The values in this table were calculated, not taken from elsewhere: surface energy and work function for 13 films that contain titanium, from PBE runs in VASP.

| crystal | crystal structure | film | surface energy (J/m²) | work function (eV) |
|---|---|---|---|---|
| Ti3NbAl2C2(11-20) | P3m1 | 6.1 Å | 2.44 | 3.336 |
| TiCrN2(110) | P4/mmm | 6.3 Å | 1.13 | 3.434 |
| TiSiGe(001) | C2/c | 4.4 Å | 1.52 | 3.860 |
| TiNbN2(11-20) | P-6m2 | 7.4 Å | 2.60 | 3.888 |
| TiTaSiGe(100) | Pmmn | 7.2 Å | 1.73 | 4.016 |
| Zr2Ti2NbN5(100) | C2/m | 9.1 Å | 2.50 | 4.053 |
| TiWCN(11-20) | P3m1 | 5.8 Å | 2.98 | 4.215 |
| Ti3Pt3SiGe2(100) | I-4m2 | 4.2 Å | 1.61 | 4.415 |
| TiMo2(010) | Fmmm | 11.4 Å | 2.38 | 4.486 |
| TiCoAuMo(110) | P4mm | 9.0 Å | 1.76 | 4.532 |
| TiVSi4(010) | Amm2 | 3.5 Å | 2.01 | 4.550 |
| Ti3Se4(0001) | P6_3/m | 3.6 Å | 0.41 | 4.656 |
| TiPt8(001) | I4/mmm | 3.9 Å | 2.01 | 5.472 |

Of all the crystals in the table, TiPt8(001) came out with the largest work function, 5.472 eV, while Ti3NbAl2C2(11-20) came out with the smallest work function, 3.336 eV. Plotting the work function against the surface energy for these crystals gave no clear pattern. Averaged over the 3 crystals that contain niobium, the work function was 3.759 eV. For the others the mean was 4.364 eV.